Each of the 10 crystals of three elements in the table was calculated with BLYP in SIESTA 5.4.2, and the columns give the resulting Fermi velocity, mean nearest-neighbour distance, density and formation energy.

| crystal | mean Fermi velocity (×10⁵ m/s) | mean nearest-neighbour distance (Å) | density (g/cm³) | formation energy (eV/atom) |
|---|---|---|---|---|
| CoAgO2 (P4/mmm) | 1.894 | 2.23 | 6.9 | −0.350 |
| TiAl2Cu (R3m) | 3.072 | 2.73 | 4.3 | −0.091 |
| TiAl2Ag (R3m) | 2.798 | 2.87 | 4.9 | −0.070 |
| Ca2ZnPt (Amm2) | 4.896 | 2.88 | 5.5 | −0.874 |
| Y2ZnPt (P4/mmm) | 4.625 | 3.07 | 8.0 | −0.954 |
| CaZrBi2 (R-3m) | 4.651 | 3.13 | 7.1 | −0.617 |
| La2ZnRh (P4/mmm) | 3.668 | 3.21 | 7.0 | −0.565 |
| La2ZnPt (P4/mmm) | 3.770 | 3.25 | 8.3 | −0.782 |
| La2ZnAu (P4/mmm) | 3.282 | 3.31 | 8.0 | −0.590 |
| La2ZnAg (P4/mmm) | 2.935 | 3.32 | 6.5 | −0.331 |

Of all entries, Ca2ZnPt has the highest Fermi velocity, 4.896 ×10⁵ m/s, and CoAgO2 the lowest, 1.894 ×10⁵ m/s. Where the formation energy is higher, the Fermi velocity is usually lower. The tendency does not hold for TiAl2Cu and CoAgO2. With −0.091 eV/atom against −0.350 eV/atom, TiAl2Cu leads in formation energy, while its Fermi velocity of 3.072 ×10⁵ m/s is higher than the 1.894 ×10⁵ m/s of CoAgO2. For the 3 crystals that contain silver, the mean Fermi velocity comes to 2.542 ×10⁵ m/s. The remaining crystals average 3.995 ×10⁵ m/s.

BLYP usually gives volumes slightly larger than measured, and so densities slightly too low.